The table lists 12 crystals that contain lead with their effective hole mass and band gap. We calculate all values with LAK in VASP 6.6.1. PBEsol provides the relaxed structures. The calculations here start from them.

| crystal | structure | hole mass (mₑ) | band gap (eV) |
|---|---|---|---|
| HfSnPb2O6 | Amm2 | 0.690 | 3.049 |
| TiSnPb2O6 | Pmm2 | 0.627 | 3.028 |
| HfTiSn2Pb4O12 | I4mm | 0.819 | 2.970 |
| HfTi2Pb3O9 | Cm | 0.573 | 2.762 |
| Cs2CdPbBr6 | Fm-3m | 0.561 | 2.597 |
| SrTi2PbO6 | P4mm | 1.528 | 2.494 |
| PbTiO3 | cubic perovskite | 0.469 | 2.180 |
| CdPb5S6 | C2/m | 0.428 | 1.395 |
| Zn4PbSe5 | R3m | 0.495 | 1.006 |
| CaPb3Se2S2 | P4/mmm | 0.137 | 0.819 |
| Ge4PbTe3Se2 | Cm | 0.068 | 0.454 |
| SnPb2TeS2 | Imm2 | 0.100 | 0.423 |

The band gap and the effective hole mass tend to rise together. A larger band gap usually goes with a larger effective hole mass. An exception is TiSnPb2O6 against SrTi2PbO6: TiSnPb2O6 has the larger band gap of the two (3.028 eV against 2.494 eV), yet its effective hole mass of 0.627 mₑ is smaller than that of SrTi2PbO6 (1.528 mₑ). The mean band gap is 2.747 eV for the 6 crystals that contain oxygen and 1.116 eV for all others. The band gap ranges from 0.423 eV for SnPb2TeS2 to 3.049 eV for HfSnPb2O6.